Defect formation energy and density of states near the Fermi level for a set of tin vacancies in crystals that contain tin: calculated values

The table below lists the defect formation energy and density of states near the Fermi level of 7 tin vacancies in crystals that contain tin, calculated with PBEsol in Quantum ESPRESSO.

| crystal | crystal structure | defect | defect formation energy (eV) | DOS within 0.4 eV of the Fermi level (states/eV per atom) |
|---|---|---|---|---|
| Li7Sn2 | Cmmm | Sn vacancy (next to 14 Li), cell of 35 atoms | 0.807 | 0.222 |
| SiGe2Sn | R3m | Sn vacancy, cell of 27 atoms | 1.791 | 0.247 |
| Si7Sn | P3m1 | Sn vacancy, cell of 31 atoms | 1.822 | 0.212 |
| Sn | diamond | Sn vacancy, cell of 31 atoms | 1.828 | 0.335 |
| GeSn | P3m1 | Sn vacancy (site 1 of 3), cell of 23 atoms | 2.472 | 0.260 |
| Ti5Sn3 | P6_3/mcm | Sn vacancy, cell of 31 atoms | 3.684 | 1.040 |
| FeRu2Sn | Heusler | Sn vacancy, cell of 31 atoms | 3.740 | 0.877 |

The highest density of states near the Fermi level in the table belongs to the Sn vacancy in Ti5Sn3 (1.040 states/eV per atom), the lowest to the Sn vacancy in Si7Sn (0.212 states/eV per atom). There is a general tendency for the defect formation energy to be higher in crystals with a higher density of states near the Fermi level. One departure from the trend concerns the Sn vacancy in Li7Sn2 and the Sn vacancy in Si7Sn. With a density of states near the Fermi level of 0.222 states/eV per atom, the Sn vacancy in Li7Sn2 lies above the Sn vacancy in Si7Sn at 0.212 states/eV per atom, but its defect formation energy, 0.807 eV, is lower than that of the Sn vacancy in Si7Sn, 1.822 eV.

The defects are neutral, and each energy is referenced to the pure elements as the source or sink of the exchanged atoms.